Calculated maximum atomic spin moment, substitution energy and gap between filled and empty levels across nitrogen-doped crystals

Using GPAW 26.7.0 with PBE, we calculated the maximum atomic spin moment, substitution energy and gap between filled and empty levels of 8 nitrogen-doped crystals, and the results are collected in the table.

```
crystal    crystal structure                                                            defect  max. spin moment of an atom (μB)  substitution energy (eV)  gap between filled and empty levels (eV)
ZnO                 wurtzite                                         N-doped, cell of 36 atoms                              0.14                     4.558                                      0.00
ZnCdO2                   R3m                                         N-doped, cell of 28 atoms                              0.22                     4.562                                      0.00
MgSn2PbO6                 R3                                         N-doped, cell of 30 atoms                              0.14                     4.287                                      0.17
ZrP2O7                  Pa-3                                         N-doped, cell of 40 atoms                              0.22                     4.539                                      0.00
YNbO4                   P2/c                                         N-doped, cell of 24 atoms                              0.22                     5.144                                      0.80
RbNaH2O2                  Pm  N-doped, +1% biaxial strain in the (001) plane, cell of 36 atoms                              0.31                     4.814                                      0.92
GeO2                P4_2/mnm                                         N-doped, cell of 24 atoms                              0.30                     4.259                                      0.74
TiSiC2                  P3m1                                         N-doped, cell of 48 atoms                              0.10                    -2.591                                      0.00
```

At 0.31 μB, the maximum atomic spin moment of N-doped RbNaH2O2 is the largest listed. N-doped TiSiC2 sits at the other end with 0.10 μB. As a rule, though not always, the entries with a larger maximum atomic spin moment also show a larger gap between filled and empty levels. N-doped ZnCdO2 and N-doped MgSn2PbO6 run against this tendency: N-doped ZnCdO2 has the larger maximum atomic spin moment of the two (0.22 μB against 0.14 μB), yet its gap between filled and empty levels is smaller (0.00 eV against 0.17 eV). Each defect is neutral, and its energy assumes atoms exchanged with the pure elements.